**Crystals with the rock-salt structure that contain tellurium: density and lattice parameter a**

rSCAN calculations in GPAW 26.7.0 gave the density and lattice parameter a listed here for 9 crystals with the rock-salt structure that contain tellurium. Mean atomic mass is fixed by the formula and is not a result of the calculations.

```
crystal  density (g/cm³)  mean atomic mass (u)  a (Å)
BiTe                 8.2                   168   6.48
PbTe                 8.0                   167   6.53
CuTe                 7.8                    96   5.46
CdTe                 7.1                   120   6.07
ZnTe                 6.8                    96   5.72
InTe                 6.7                   121   6.23
SnTe                 6.3                   123   6.38
GeTe                 6.3                   100   5.97
BaTe                 5.0                   132   7.08
```

The largest lattice parameter a belongs to BaTe at 7.08 Å, the smallest lattice parameter a to CuTe at 5.46 Å. Where the lattice parameter a is larger, the mean atomic mass is usually higher too. BaTe and BiTe are an exception. With 7.08 Å against 6.48 Å, BaTe has the larger lattice parameter a, yet its mean atomic mass of 132 u is lower than the 168 u of BiTe. Down the group, the lattice parameter a rises step by step: GeTe 5.97 Å, SnTe 6.38 Å, PbTe 6.53 Å.